Films with (11-20) faces, computed electron affinity and band gap

Listed here are 8 films with (11-20) faces together with their electron affinity and band gap, each calculated with TASK in VASP. Prior to these calculations, all structures had been relaxed using HSE06.

```
crystal           crystal structure    film  electron affinity (eV)  band gap (eV)
MgSnPbSe3(11-20)               P3m1   6.2 Å                     3.3           1.21
ZnAlAsSe(11-20)                 R3m   6.0 Å                     3.9           1.85
In2O3(11-20)                   R-3c  11.0 Å                     4.8           1.87
MgZn2P2(11-20)                P-3m1   3.9 Å                     2.5           2.62
SrMg2As2(11-20)               P-3m1  17.6 Å                     1.7           2.64
AlCdAsSe(11-20)                 R3m   8.2 Å                     3.0           2.85
MgTe(11-20)               NiAs type   8.4 Å                     2.3           3.86
MgS(11-20)                 wurtzite  10.1 Å                     1.0           5.83
```

There is a general tendency for the electron affinity to be smaller in crystals whose band gap is larger. In2O3(11-20) and MgSnPbSe3(11-20) run against this tendency. In2O3(11-20) has the larger band gap of the two (1.87 eV against 1.21 eV), yet its electron affinity is larger (4.8 eV against 3.3 eV). The 5 crystals that contain magnesium have a mean electron affinity of 2.2 eV, the remaining ones a mean of 3.9 eV.